We calculated the defect formation energy and outward shift of the neighbours of 9 titanium vacancies with PBEsol, using Quantum ESPRESSO 7.5. The results are summarized in the table.

```
crystal   crystal structure                                                defect  defect formation energy (eV)  mean outward shift of neighbours (Å)
ZrTi5N6               P-3m1            Ti vacancy (site 1 of 3), cell of 47 atoms                         4.135                                 0.077
HfTi2                 P-3m1  Ti vacancy (next to 3 Hf and 9 Ti), cell of 23 atoms                         2.123                                -0.039
TiRuO4              P-42_1m                          Ti vacancy, cell of 23 atoms                         9.453                                 0.142
ZrTiSi4                Amm2                          Ti vacancy, cell of 29 atoms                         2.989                                -0.091
TiGeO4                 Cmmm                          Ti vacancy, cell of 23 atoms                        14.943                                 0.114
TiVO4                  Cmmm                          Ti vacancy, cell of 23 atoms                         7.907                                 0.173
Ti5V3Si8               Cmmm            Ti vacancy (site 1 of 3), cell of 31 atoms                         1.690                                -0.050
Ti5C2N3                C2/m            Ti vacancy (site 1 of 3), cell of 29 atoms                         5.409                                 0.074
Ti2MnCo             Heusler                          Ti vacancy, cell of 31 atoms                         4.060                                 0.024
```

In most cases, a crystal whose defect formation energy is higher also has a larger outward shift of the neighbours. For the Ti vacancy in TiGeO4 and the Ti vacancy in TiVO4, the relation is reversed. The defect formation energy of the Ti vacancy in TiGeO4 is higher (14.943 eV against 7.907 eV), but its outward shift of the neighbours is smaller (0.114 Å against 0.173 Å). The outward shift of the neighbours is largest for the Ti vacancy in TiVO4 and smallest for the Ti vacancy in ZrTiSi4, with values of 0.173 Å and -0.091 Å. The 3 crystals that contain oxygen have a mean outward shift of the neighbours of 0.143 Å, while the others have a mean of -0.001 Å. The energies refer to neutral defects, formed by exchanging atoms with the pure elements.